Calculated maximum atomic spin moment, maximum zone-centre phonon frequency without LO shift and density of crystals that contain tellurium

We report the maximum atomic spin moment, maximum zone-centre phonon frequency without LO shift and density of 6 crystals that contain tellurium, calculated at the LDA level with CP2K 2026.2.

```
crystal         structure  max. spin moment of an atom (μB)  max. phonon at Γ, no LO shift (cm⁻¹)  density (g/cm³)
CrAgTeSe              R3m                              3.28                                259.60            6.917
MnZnTe2             P-3m1                              4.42                                165.57            6.923
MnFeTe2             P-4m2                              2.47                                294.79            7.298
MnBi2Te2Se2          R-3m                              4.53                                175.11            7.718
MnCoTe       half-Heusler                              3.74                                256.72            8.435
MnTe            rock salt                              4.40                                167.30            6.944
```

Crystals with a larger maximum atomic spin moment tend to have a lower maximum zone-centre phonon frequency without LO shift. An exception is MnBi2Te2Se2, whose maximum atomic spin moment of 4.53 μB exceeds that of MnZnTe2 (4.42 μB), yet whose maximum zone-centre phonon frequency without LO shift (175.11 cm⁻¹) is higher than that of MnZnTe2 (165.57 cm⁻¹). With 4.53 μB, the maximum atomic spin moment of MnBi2Te2Se2 is the largest in the set. At the other end, MnFeTe2 has 2.47 μB.